For 7 crystals that contain sulfur, band gaps were calculated with G0W0@PBEsol, using VASP 6.6.1. The results are tabulated below. All structures were relaxed with rev-vdW-DF2 before these calculations. The mass column is derived from the formula alone.

```
crystal    structure  mean atomic mass (u)  band gap (eV)
WMoS4          P-6m2                    68          1.416
Ge2SeS        Pmc2_1                    64          1.186
SnS             Pnma                    75          1.071
W2Mo2Te7S         Pm                   124          0.912
CrWSe2S2        P3m1                    76          0.775
Sn4Te2SeS         Pm                   105          0.556
Ge4Te2SeS         Pm                    82          0.542
```

A larger band gap generally goes with a lower mean atomic mass, though not in every case. W2Mo2Te7S and Ge4Te2SeS go against this tendency. W2Mo2Te7S has the larger band gap (0.912 eV against 0.542 eV), yet its mean atomic mass is higher: 124 u against 82 u. WMoS4 has the largest band gap, 1.416 eV. Ge4Te2SeS has the smallest, 0.542 eV. Averaged over the 3 crystals that contain tellurium, band gap is 0.670 eV. Over the remaining crystals it is 1.112 eV.